How crystals that contain sulfur compare in minimum direct gaps

For 9 crystals that contain sulfur, we calculated the minimum direct gaps with PBEsol+D3, using GPAW 26.7.0, and gathered the results in the table. For the geometry, an earlier relaxation with PBE+D3(BJ) was used. The mean atomic mass is not a calculated result. It follows directly from each crystal's formula.

```
crystal,structure,minimum direct gap (eV),mean atomic mass (u)
Sb2TeSeS,R3m,0.457,96
In4Se3S,P3m1,0.275,91
In8Se5S3,P3m1,0.270,88
Sb4Se3S3,Pmc2_1,0.878,82
SbSBr,Pnma,1.718,78
SnSeS,P2/m,0.948,77
Ga2SeS,P-6m2,0.962,63
Al2SeS,P3m1,2.278,41
BPS4,I222,2.010,28
```

Here minimum direct gap and mean atomic mass pull in opposite directions. Where the minimum direct gap is larger, the mean atomic mass is usually lower. Compare Sb2TeSeS with In8Se5S3. Sb2TeSeS has a larger minimum direct gap, 0.457 eV against 0.270 eV, and still its mean atomic mass, at 96 u, is higher than that of In8Se5S3, at 88 u. No crystal in the table exceeds the minimum direct gap of Al2SeS, at 2.278 eV, and none falls below that of In8Se5S3, at 0.270 eV.